Maximum gap near the Fermi level and maximum atomic spin moment of carbon-doped crystals

For 8 carbon-doped crystals we calculated the maximum gap near the Fermi level and maximum atomic spin moment with PBE, using GPAW 26.7.0, and the results are collected in the following table. All structures used here had first been relaxed with PBEsol.

```
crystal   crystal structure                     defect  max. gap near the Fermi level (eV)  max. spin moment of an atom (μB)
Li4NF                I4_1/a  C-doped, cell of 48 atoms                                1.26                              0.20
Si2GeN4              P2_1/m  C-doped, cell of 28 atoms                                2.00                              0.23
Si3Ge3N8                 R3  C-doped, cell of 28 atoms                                1.43                              0.22
MgSiN2               Pna2_1  C-doped, cell of 32 atoms                                3.08                              0.19
Si3N4                 I-43d  C-doped, cell of 28 atoms                                2.45                              0.22
GaAlN2                 P3m1  C-doped, cell of 36 atoms                                2.65                              0.15
TaNO                 P2_1/c  C-doped, cell of 24 atoms                                1.16                              0.14
Ge2SiN4                  Pm  C-doped, cell of 28 atoms                                2.03                              0.24
```

The maximum gap near the Fermi level spans from 1.16 eV for C-doped TaNO to 3.08 eV for C-doped MgSiN2. Sorting by maximum atomic spin moment leaves the maximum gap near the Fermi level without a clear pattern.